### Mean nearest-neighbour distance and density of crystals of two elements

Below are the mean nearest-neighbour distance and density of 9 crystals of two elements. They were calculated with SCAN. The program was VASP 6.6.1.

```
crystal,structure,mean nearest-neighbour distance (Å),density (g/cm³)
BN,wurtzite,1.560,3.5
Al2O3,R3m,1.860,3.8
Sc2O3,Pbcn,2.070,4.0
NiIr,R-3m,2.542,17.2
HgSe,wurtzite,2.664,8.0
MgSe,rock salt,2.727,4.2
TiGa,P4/nmm,2.817,6.1
Zr3Hg,Pm-3n,2.860,9.2
GaPb3,P6_3/mmc,3.334,10.2
```

Among these crystals, the mean nearest-neighbour distance is largest for GaPb3 (3.334 Å). It is smallest for BN (1.560 Å). Where the mean nearest-neighbour distance is larger, the density is usually higher too. TiGa and NiIr go against this tendency. The mean nearest-neighbour distance of TiGa is larger, at 2.817 Å against 2.542 Å. Yet its density is lower, at 6.1 g/cm³ against 17.2 g/cm³.